## The bulk moduli of crystals that contain aluminium

The table below holds 10 crystals that contain aluminium. Its columns give the bulk moduli. The values come from calculations with revPBE in the unnamed plane-wave code. Mean atomic mass needs no calculation of the crystal. The formula fixes it.

```
crystal                    mean atomic mass (u)  bulk modulus (GPa)
AuAl2 (fluorite)                             84                 100
PtAl2 (fluorite)                             83                 125
RuAl (CsCl type)                             64                 196
CoAl (CsCl type)                             43                 171
LaAlO3 (cubic perovskite)                    43                 182
FeAl (CsCl type)                             41                 172
Al2Cu (I4/mcm)                               39                  96
CdAl2O4 (spinel)                             33                 165
TiAl3 (I4/mmm)                               32                 102
MgAl2O4 (spinel)                             20                 173
```

The bulk modulus is highest for RuAl (196 GPa). It is lowest for Al2Cu (96 GPa). For these crystals, the bulk modulus and the mean atomic mass appear unrelated. Compare AuAl2 with TiAl3. The bulk modulus is almost equal, 100 GPa against 102 GPa. The mean atomic mass, however, is 84 u against 32 u.